# Crystals that contain aluminium: calculated density, bulk modulus and elastic constant C13

Calculated values of the density, bulk modulus and elastic constant C13 are presented for 16 crystals that contain aluminium. The calculations were carried out with SevenNet 0.13.0 at the SevenNet-0 level.

```
crystal              density (g/cm³)  bulk modulus (GPa)  C13 (GPa)
Al2RhIr (P4/mmm)              10.607                 218        200
Sc2AlGa2N5 (R3m)               5.373                 215        112
LaAl2BiO6 (P4/mmm)             7.556                 198        139
AlInO3 (R-3)                   5.791                 175        105
ScZn2Al3O8 (R-3m)              4.413                 172        102
TiAl2Ir (I-4m2)                8.168                 171        150
YAlO3 (R32)                    4.652                 166        112
Lu3ScAl2Ga2O12 (R3)            7.271                 154         87
Sc3Zn2AlO8 (R-3m)              4.294                 151         96
Mn6AlGaC2 (P4/mmm)             6.741                 147         97
Al3InC2O2 (P3m1)               4.074                 136         86
La3AlO6 (R-3)                  5.779                 118         94
AlGa2PN2 (I-4m2)               4.397                 109         91
Al6AsP5 (P-4m2)                2.554                  85         70
Al3Ga2As5 (R3m)                4.185                  64         39
AlInBiSb (R3m)                 5.567                  36         26
```

Values of the elastic constant C13 range from 26 GPa for AlInBiSb to 200 GPa for Al2RhIr. On the whole, the data show a positive tendency, with a higher elastic constant C13 mostly found alongside a higher bulk modulus.

Sc2AlGa2N5 and TiAl2Ir run counter to this tendency. The bulk modulus of Sc2AlGa2N5 (215 GPa) exceeds that of TiAl2Ir (171 GPa), whereas the elastic constant C13 of Sc2AlGa2N5 (112 GPa) is lower than that of TiAl2Ir (150 GPa). For Al2RhIr and Sc2AlGa2N5, the bulk modulus differs only slightly (218 GPa versus 215 GPa), while the elastic constant C13 differs clearly (200 GPa versus 112 GPa).